The table below gives the maximum zone-centre phonon frequency without LO shift and refractive index of 16 crystals that contain carbon, as calculated with PBE in Quantum ESPRESSO 7.5.

| crystal | structure | max. phonon at Γ, no LO shift (cm⁻¹) | long-wavelength refractive index |
|---|---|---|---|
| MgCN2 | R-3m | 2125 | 1.83 |
| SrCN2 | R-3m | 2032 | 1.77 |
| LiC | Immm | 1896 | 1.82 |
| Rb2PdC2 | P-3m1 | 1827 | 2.25 |
| Li2CO3 | C2/c | 1437 | 1.54 |
| MgCO3 | R-3c | 1414 | 1.66 |
| Na2CO3 | C2/m | 1391 | 1.53 |
| K2CO3 | C2/c | 1359 | 1.52 |
| CdCO3 | R-3c | 1354 | 1.83 |
| LiBC | P6_3/mmc | 1165 | 3.40 |
| SnCO4 | I-4 | 941 | 1.87 |
| Si7SnC8 | P3m1 | 922 | 2.73 |
| SiC | wurtzite | 817 | 2.65 |
| Al2CS | R3m | 724 | 2.65 |
| SiSnC2 | P-4m2 | 691 | 2.93 |
| GeC | zinc blende | 647 | 2.84 |

- The refractive index is highest for LiBC (3.40) and lowest for K2CO3 (1.52).
- A tendency can be seen for the refractive index to be lower where the maximum zone-centre phonon frequency without LO shift is higher.
- An exception is seen with MgCN2 and K2CO3: MgCN2 has the higher maximum zone-centre phonon frequency without LO shift (2125 cm⁻¹ against 1359 cm⁻¹), yet its refractive index (1.83) is higher than that of K2CO3 (1.52).
- The mean refractive index is 1.66 among the 6 crystals that contain oxygen and 2.49 among the others.